Formation energy, Poisson's ratio, bulk modulus and elastic constant C11 of crystals of space group P-6m2

For 14 crystals of space group P-6m2, formation energy, Poisson's ratio, bulk modulus and elastic constant C11 were computed at the PET-OMat-S level with UPET, as listed below.

```
crystal      formation energy (eV/atom)  Poisson's ratio  bulk modulus (GPa)  C11 (GPa)
Ni2CuRu                           0.107           0.3201              193.71     309.79
Co3Cu                             0.065           0.3068              171.75     294.43
Mn6AlSn                           0.016           0.2490               92.32     167.11
ZrHf3                             0.001           0.2795              101.76     171.92
Co3Ge2                           -0.096           0.3361              157.78     230.47
Ru3Si2                           -0.124           0.4673              218.33     270.19
Co5Ni2SiGe3                      -0.205           0.3477              170.05     264.07
Li6CS                            -0.299           0.3426               39.12      63.20
NdFeCuSi3                        -0.371           0.2825              126.53     190.59
NbMo3N4                          -0.633           0.2436              344.55     578.26
Ta2WMoN4                         -0.732           0.2799              348.64     601.07
Ti4P2IBr                         -0.777           0.2252               85.30     153.27
TaNb4P5                          -0.976           0.2374              186.65     270.15
TiTa2CN2                         -1.020           0.2460              283.38     518.31
```

The elastic constant C11 and the bulk modulus tend to increase together across the table. Counterexample: Ni2CuRu, elastic constant C11 309.79 GPa, bulk modulus 193.71 GPa, against Ru3Si2, elastic constant C11 270.19 GPa, bulk modulus 218.33 GPa. The elastic constant C11 is higher for Ni2CuRu, the bulk modulus lower. Ta2WMoN4 has the highest bulk modulus in the table, 348.64 GPa, and Li6CS the lowest, 39.12 GPa. For the remaining entries the mean bulk modulus is 140.30 GPa, against 325.52 GPa for the 3 that contain nitrogen.